The table below lists the density of states near the Fermi level and surface energy of 8 films that contain tin, calculated with PBEsol in the unnamed code.

| crystal | crystal structure | film | DOS within 0.2 eV of the Fermi level (states/eV per atom) | surface energy (J/m²) |
|---|---|---|---|---|
| FeSn(10-10) | P6/mmm | 16.5 Å | 0.812 | 1.353 |
| Y2Al3SiSn(010) | Cm | 8.2 Å | 0.534 | 1.244 |
| IrSn2(111) | fluorite | 14.7 Å | 0.585 | 0.881 |
| CuAuSn2(11-20) | P-6m2 | 8.5 Å | 0.376 | 0.869 |
| Cu2Sn3(0001) | P6_3/mmc | 6.3 Å | 0.603 | 0.796 |
| CoCuSn4(101) | P4/mmm | 14.4 Å | 0.497 | 0.682 |
| Li7Sn2(100) | Cmmm | 9.7 Å | 0.227 | 0.602 |
| AuSn2Sb2(001) | C2/c | 9.8 Å | 0.360 | 0.426 |

The crystals FeSn(10-10) and Li7Sn2(100) mark the two ends of the range in density of states near the Fermi level, with 0.812 states/eV per atom and 0.227 states/eV per atom, respectively. The density of states near the Fermi level and the surface energy show a broad tendency to go together. Crystals with a higher density of states near the Fermi level mostly also have a higher surface energy. The trend does not hold for all pairs. The density of states near the Fermi level of Cu2Sn3(0001) is higher than that of Y2Al3SiSn(010) (0.603 states/eV per atom against 0.534 states/eV per atom), but its surface energy is lower (0.796 J/m² against 1.244 J/m²).